# Crystals of two elements: volume per atom and density

Calculated values of the volume per atom and density for 9 crystals of two elements are collected in the table. The calculations used PBE in the unnamed code. One column is not a calculated result: the mean atomic mass, which is fixed by the formula.

| crystal | volume per atom (Å³) | mean atomic mass (u) | density (g/cm³) |
|---|---|---|---|
| AuBi (zinc blende) | 33.65 | 202.97 | 10.0 |
| TaPb (rock salt) | 23.99 | 194.07 | 13.4 |
| In4Ru (P6/mmm) | 24.00 | 112.07 | 7.8 |
| Mo2Te (F-43m) | 20.17 | 106.50 | 8.8 |
| SnSe2 (I-42d) | 34.39 | 92.22 | 4.5 |
| Cd2P (antifluorite) | 23.55 | 85.26 | 6.0 |
| Zn2Sb (I4_1/amd) | 33.28 | 84.17 | 4.2 |
| Cu3P2 (Pm-3m) | 16.55 | 50.52 | 5.1 |
| GaP2 (Pa-3) | 18.21 | 43.89 | 4.0 |

At the top of the range of density is TaPb with 13.4 g/cm³. At the bottom is GaP2 with 4.0 g/cm³. In most cases, a crystal with a higher mean atomic mass also has a higher density.

AuBi goes against this tendency. Its mean atomic mass is higher than that of TaPb (202.97 u against 194.07 u), yet its density, 10.0 g/cm³, is lower than the 13.4 g/cm³ of TaPb. Although the atoms of AuBi are heavier, AuBi is less dense than TaPb because they take up more room, 33.65 Å³ per atom against 23.99 Å³. Density is mean atomic mass divided by volume per atom, so the extra volume outweighs the extra mass.

Keep in mind that volumes from PBE are usually slightly too large, so the densities are slightly too low.